Below are ionisation energy and electron affinity for 10 films with (11-20) faces. All numbers come from HSEsol calculations run in VASP. Relaxation of the structures was done separately, with PBEsol, before the runs listed here.

```
crystal             crystal structure                     film  ionisation energy (eV)  electron affinity (eV)
Hg2SeS(11-20)                    P3m1                    8.5 Å                     6.2                    4.57
Cd2HgSeS2(11-20)                 P3m1                    8.4 Å                     6.3                    4.28
GeTe(11-20)                       R3m                    4.2 Å                     4.7                    3.89
CdHgSeS(11-20)                    R3m                    4.2 Å                     6.2                    3.82
Ga4InSbAs4(11-20)                 R3m                    8.3 Å                     5.3                    3.82
GaIn2As3(11-20)                  P3m1                    8.4 Å                     5.4                    3.81
In3SbAsP(11-20)                  P3m1                    8.7 Å                     5.3                    3.80
GaInAsP(11-20)                   P3m1                    8.1 Å                     5.7                    3.60
Zn2SeS(11-20)                     R3m                    7.8 Å                     6.6                    3.31
Ca6Pb4S5F10(11-20)                  –  10 Å, Pb at the surface                     5.5                    2.46
```

For these entries, electron affinity and ionisation energy appear unrelated. Between Ca6Pb4S5F10(11-20) (2.46 eV) and Hg2SeS(11-20) (4.57 eV) lies the whole spread of electron affinity in this table.